This table holds calculated values of the Young's modulus, band gap and bulk modulus for 12 crystals that contain arsenic. All calculations used GFN1-xTB and were run in tblite 0.8.0.

| crystal | structure | Young's modulus (GPa) | band gap (eV) | bulk modulus (GPa) |
|---|---|---|---|---|
| AlB3As2N2 | P3m1 | 211 | 0.000 | 168.0 |
| GaB3As2N2 | P3m1 | 106 | 0.000 | 161.4 |
| B3AsN2 | C2/m | 195 | 0.000 | 129.9 |
| InB5As3N3 | Cm | 145 | 0.000 | 125.9 |
| B2AsN | P3m1 | 312 | 0.000 | 231.1 |
| B6AsP2N3 | P31m | 378 | 0.697 | 210.9 |
| B3AsP2 | Imm2 | 311 | 1.775 | 158.6 |
| B4AsP3 | P-43m | 312 | 1.843 | 158.9 |
| BAs | wurtzite | 310 | 2.000 | 156.1 |
| B6As5N | P31m | 354 | 2.061 | 180.9 |
| B3AsP2 | Cmc2_1 | 316 | 2.342 | 159.1 |
| B4AsN3 | P-43m | 517 | 3.788 | 280.1 |

The Young's modulus and the band gap broadly follow each other in this table: where one is higher, the other is mostly larger. Against the tendency, the band gap of B6AsP2N3 is smaller than that of BAs (0.697 eV against 2.000 eV), even though B6AsP2N3 has the higher Young's modulus (378 GPa against 310 GPa). With 312 GPa and 316 GPa, B2AsN and B3AsP2 (Cmc2_1) are nearly equal in Young's modulus, yet the band gap is 0.000 eV for B2AsN and 2.342 eV for B3AsP2 (Cmc2_1).